Computed surface energy, work function and mean nearest-neighbour distance for a set of films that contain silicon

The following table reports calculated surface energy, work function and mean nearest-neighbour distance for 9 films that contain silicon, obtained with PBE in the unnamed code.

| crystal | crystal structure | film | surface energy (J/m²) | work function (eV) | mean nearest-neighbour distance (Å) |
|---|---|---|---|---|---|
| BaSi2(11-20) | CdI2 type | 8.2 Å | 0.5 | 3.1 | 2.76 |
| HfSi(100) | Pnma | 3.4 Å | 2.4 | 3.2 | 2.55 |
| HfTiSi2(110) | P2_1/m | 15.1 Å | 2.1 | 3.4 | 2.52 |
| Zr3VRu3Si2(10-10) | P-62m | 22.9 Å | 2.5 | 3.5 | 2.60 |
| LaZnNiSi(100) | Cmmm | 10.4 Å | 1.1 | 3.6 | 2.55 |
| TiSi2(010) | Immm | 11.9 Å | 1.8 | 4.4 | 2.63 |
| Ru2SiGe(100) | P2_1 | 4.8 Å | 1.7 | 4.5 | 2.43 |
| NiPdSiGe(010) | Pmn2_1 | 5.7 Å | 1.2 | 4.7 | 2.37 |
| CoPtSi4(11-20) | R-3m | 5.8 Å | 1.4 | 4.9 | 2.31 |

The largest work function in the table belongs to CoPtSi4(11-20) (4.9 eV) and the smallest work function to BaSi2(11-20) (3.1 eV). A larger work function is, for most of the crystals, accompanied by a smaller mean nearest-neighbour distance. This trend is not without exceptions. TiSi2(010) has a larger work function than HfTiSi2(110) (4.4 eV against 3.4 eV), yet its mean nearest-neighbour distance is larger (2.63 Å against 2.52 Å).